We consider 14 crystals of space group Pmm2 that contain sulfur. Their density, lattice parameter c and volume per atom were computed in SIESTA at the LDA level and are listed below. One column differs in kind. The mean atomic mass follows from the formula and is not a calculated result.

| crystal | mean atomic mass (u) | density (g/cm³) | c (Å) | volume per atom (Å³) |
|---|---|---|---|---|
| MgZn3S4 | 44 | 3.7 | 5.4092 | 19.8 |
| Mg2Zn2Te3S | 74 | 4.5 | 6.0015 | 27.6 |
| WMoSn2S8 | 64 | 5.6 | 6.6344 | 19.1 |
| PdPtTeS | 115 | 8.8 | 6.5435 | 21.6 |
| VW2MoS8 | 64 | 6.4 | 5.4240 | 16.6 |
| Mg3CdTe2SeS | 69 | 4.0 | 6.0311 | 28.4 |
| VReMo2S8 | 57 | 5.9 | 5.4005 | 16.2 |
| Sn4TeSe2S | 99 | 6.1 | 8.4719 | 26.8 |
| Mg2Hg2Te3S | 108 | 5.9 | 6.0450 | 30.4 |
| V2WMoS8 | 53 | 5.4 | 5.4183 | 16.4 |
| TaW2SnS8 | 77 | 7.0 | 5.7157 | 18.4 |
| LiZr2BiS6 | 59 | 3.9 | 6.1785 | 24.9 |
| TaNbW2S8 | 75 | 7.1 | 5.5485 | 17.5 |
| NbMo3S8 | 53 | 5.1 | 5.4927 | 17.2 |

At the top of the range lies Mg2Hg2Te3S, with a volume per atom of 30.4 Å³. At the bottom lies VReMo2S8, with 16.2 Å³. Crystals with a larger volume per atom tend to have a larger lattice parameter c as well. The rule is not strict. Compare Mg2Zn2Te3S and WMoSn2S8. The volume per atom of Mg2Zn2Te3S is larger, at 27.6 Å³ against 19.1 Å³. Yet its lattice parameter c is smaller: 6.0015 Å against 6.6344 Å. The same holds for MgZn3S4 and TaNbW2S8. The volume per atom of MgZn3S4 is 19.8 Å³, and that of TaNbW2S8 is 17.5 Å³. Thus MgZn3S4 has the larger volume per atom. Its lattice parameter c of 5.4092 Å is nevertheless smaller than the 5.5485 Å of TaNbW2S8.